**Densities of crystals that contain carbon**

We calculated the densities of 7 crystals that contain carbon with vdW-DF2. The calculations used VASP. The table gives the results. The column for mean atomic mass is derived from the formula rather than calculated.

```
crystal	density (g/cm³)	mean atomic mass (u)
HfSiC2 (P-4m2)	6.9	57.65
ZrSiC2 (P-4m2)	4.2	35.83
Si7PbC8 (F-43m)	4.4	31.24
Si7SnC8 (F-43m)	3.7	25.71
MgZnC2N4 (P2/m)	3.1	21.22
Mg3ZnC4N8 (R-3m)	2.7	18.65
MgCN2 (R-3m)	2.4	16.08
```

Crystals with a higher density tend to have a higher mean atomic mass. Si7PbC8 and ZrSiC2 go against this trend. The density of Si7PbC8 is higher (4.4 g/cm³ against 4.2 g/cm³). Yet its mean atomic mass is lower: 31.24 u against 35.83 u.

The volume per atom of ZrSiC2 is 14.07 Å³, compared with 11.84 Å³ for Si7PbC8. This outweighs the heavier atoms of ZrSiC2, so ZrSiC2 is the less dense of the two. For density, HfSiC2 stands at the top with 6.9 g/cm³. MgCN2 stands at the bottom with 2.4 g/cm³. The 4 crystals that contain silicon have a mean density of 4.8 g/cm³. The others have a mean of 2.7 g/cm³.